The table below lists volume per atom and minimum direct gap for 9 crystals that contain arsenic, all calculated with optB86b-vdW in VASP.

\begin{tabular}{lrrr}
\hline
crystal & structure & volume per atom (Å³) & minimum direct gap (eV) \\
\hline
Cs4CdAsP & R3m & 45.34 & 0.930 \\
K4CdAsP & R3m & 36.56 & 0.820 \\
AlInAs2 & R3m & 25.96 & 0.398 \\
MgGeAs2 & I-42d & 25.28 & 0.565 \\
MgSiAsP & I2\_12\_12\_1 & 22.29 & 1.242 \\
B3SbAs2 & P3m1 & 15.37 & 1.448 \\
Li6AsP & P-6m2 & 15.25 & 2.104 \\
BAs & zinc blende & 13.90 & 3.250 \\
BAsO4 & I-4 & 11.45 & 4.682 \\
\hline
\end{tabular}

Sorting by volume per atom mostly sorts by minimum direct gap in reverse: crystals with a larger volume per atom generally show a smaller minimum direct gap. Cs4CdAsP and AlInAs2 are a case where it does not hold. Cs4CdAsP has 45.34 Å³ for volume per atom and AlInAs2 has 25.96 Å³, yet the minimum direct gap of Cs4CdAsP is larger, at 0.930 eV against 0.398 eV. Taking the 3 crystals that contain boron as one group, their mean volume per atom is 13.57 Å³, while the rest of the table averages 28.45 Å³. The largest volume per atom in the table belongs to Cs4CdAsP, at 45.34 Å³, and the smallest to BAsO4, at 11.45 Å³.